Below are calculated values for 13 crystals of space group P-4m2. The table gives the effective hole mass, effective electron mass and minimum direct gap, computed with PBE in FLEUR MaX-R8.1. Relaxation of the structures was done earlier, with PBEsol.

```
crystal,hole mass (mₑ),electron mass (mₑ),minimum direct gap (eV)
ZrHfN2F2,1.5,1.24,3.68
ScAlN2,1.9,0.64,2.95
GaAlN2,0.5,0.25,2.85
Mg2TeS,0.6,0.25,1.80
HfSnN2F2,1.6,0.34,1.77
CdZnS2,0.3,0.15,1.52
TiSi3C4,0.7,0.38,1.36
KTiCuN2,1.5,0.46,1.32
MgHgS2,0.4,0.16,1.18
NaMgCuTe2,0.4,0.13,1.08
GaBP2,0.2,0.26,0.71
ZnHgS2,0.2,0.08,0.59
B2PN,0.3,0.27,0.41
```

As a tendency, the minimum direct gap is larger in crystals whose effective hole mass is larger. Compare KTiCuN2 with GaAlN2. The effective hole mass is 1.5 mₑ for KTiCuN2 and 0.5 mₑ for GaAlN2. The minimum direct gap is 1.32 eV for KTiCuN2 and 2.85 eV for GaAlN2, so it is smaller for the crystal with the larger effective hole mass. MgHgS2 and CdZnS2 also break the trend. MgHgS2 has the larger effective hole mass (0.4 mₑ against 0.3 mₑ), but its minimum direct gap is smaller (1.18 eV against 1.52 eV). The mean minimum direct gap is 2.16 eV for the 6 crystals that contain nitrogen, and 1.18 eV for the others.